For 12 crystals of three elements, the shear modulus, density, bulk modulus and formation energy given here come from r2SCAN calculations run in the unnamed code.

```
crystal          structure  shear modulus (GPa)  density (g/cm³)  bulk modulus (GPa)  formation energy (eV/atom)
HgCdSe2                 Cm                 14.1             6.70                50.8                     -0.5027
Sn3PbSe4             Pm-3m                 30.3             6.57                53.8                     -0.4651
MgZnSe2               P3m1                 21.5             4.19                56.1                     -1.1379
Zn6Se5S                 R3                 30.3             5.11                66.9                     -0.8641
GaInN2                P3m1                 74.7             6.56               160.1                     -0.2924
Al2CuRh             P4/mmm                 78.7             6.99               169.5                     -0.6995
TiSiC2                P3m1                 86.6             3.55               192.3                     -0.2894
W2SiGe3               Amm2                169.5            11.60               200.1                      0.0387
CaGeO3    cubic perovskite                136.1             5.13               205.8                     -2.4228
TaNbMo2            Heusler                 79.2            11.61               233.5                     -0.1629
TaNbN                 P3m1                116.0            11.80               269.2                     -0.9229
WMoB                  P3m1                168.5            12.51               284.2                     -0.1709
```

The shear moduli span 14.1 GPa (HgCdSe2) to 169.5 GPa (W2SiGe3). Where the shear modulus is higher, the bulk modulus is mostly higher too. The tendency does not hold for W2SiGe3 and TaNbN. With a higher shear modulus (169.5 GPa against 116.0 GPa), W2SiGe3 still has a lower bulk modulus (200.1 GPa against 269.2 GPa). For the 4 crystals that contain selenium, the mean shear modulus comes to 24.1 GPa, while the other crystals give 113.7 GPa.